**The electron affinity, ionisation energy and band gap of films that contain hydrogen**

The table below lists the electron affinity, ionisation energy and band gap of 12 films that contain hydrogen, all calculated with HSE06 in VASP. Before these calculations, all structures were relaxed with PBEsol.

```
crystal          crystal structure                              film  electron affinity (eV)  ionisation energy (eV)  band gap (eV)
CsHClF(010)                   Ima2                            10.3 Å                   1.305                   7.629            6.3
MgH2(100)                   rutile                            15.6 Å                   2.475                   6.809            4.3
Sr2Ca2H7Br(010)                  –           14 Å, Br at the surface                   2.237                   6.470            4.2
KHS(100)                    P2_1/m                             8.4 Å                   1.173                   5.164            4.0
NaHO(010)                   P2_1/m                            10.1 Å                   1.319                   5.293            4.0
LiH(110)                 rock salt                            18.3 Å                   1.069                   5.016            3.9
SrCaH4(010)                      –            14 Å, H at the surface                   0.999                   4.502            3.5
KH(110)                  rock salt                            15.9 Å                   0.848                   4.118            3.3
AlH3(11-20)                   R-3c                             8.8 Å                   3.966                   7.234            3.3
CuH(11-20)                wurtzite                             8.5 Å                   3.483                   5.244            1.8
SiGe2H(001)                      –  10 Å, H-capped, H at the surface                   3.307                   4.957            1.7
CaH2(110)                 fluorite                            22.8 Å                   1.843                   3.134            1.3
```

Looking down the band gap column, the largest value belongs to CsHClF(010) (6.3 eV) and the smallest to CaH2(110) (1.3 eV). A higher ionisation energy mostly goes with a larger band gap here, although the trend is not strict.

AlH3(11-20) goes against this: its ionisation energy is higher than that of KHS(100) (7.234 eV against 5.164 eV), yet its band gap is smaller (3.3 eV against 4.0 eV). The ionisation energy of KHS(100), 5.164 eV, is very close to that of CuH(11-20), 5.244 eV. Their band gap is not: 4.0 eV for KHS(100) and 1.8 eV for CuH(11-20).